The table lists the minimum direct gaps of 17 crystals that contain tantalum, as calculated with PBE in VASP 6.6.1. All structures had been relaxed beforehand, with PBEsol. The mean atomic mass is derived from the formula of each crystal rather than calculated.

```
crystal	mean atomic mass (u)	minimum direct gap (eV)
LaTaO4 (Pmn2_1)	64.0	4.2
TaNbO5 (Cmcm)	50.6	1.4
Cs2TaAgS4 (Fddd)	85.4	2.7
TaBO4 (I4_1/amd)	42.6	3.7
Ta2O5 (Pmmn)	63.1	2.9
YTaO4 (P2/c)	55.6	4.4
TaNbO5 (Cm)	50.6	2.8
Ta3NbO10 (Amm2)	56.8	2.8
TaGaO4 (I4_1/amd)	52.4	3.8
Sr2ScTaO6 (P4/mmm)	49.7	1.5
SrTaNO2 (I4/mcm)	62.9	0.9
TaAlO4 (Cmc2_1)	45.3	3.3
LuTa4AgO12 (P-1)	66.6	2.5
TaNbO5 (Pm)	50.6	2.4
TaVO5 (Pm)	44.6	1.4
Ba2TaInO6 (P4/mmm)	66.6	2.0
SrTaNO2 (Ama2)	62.9	1.4
```

The largest minimum direct gap in the table is found for YTaO4 (4.4 eV), the smallest for SrTaNO2 (I4/mcm) (0.9 eV). In this table, minimum direct gap and mean atomic mass do not appear to be related in any clear way. Among the listed crystals, 3 contain strontium. Their mean minimum direct gap is 1.3 eV, against 2.9 eV for the others.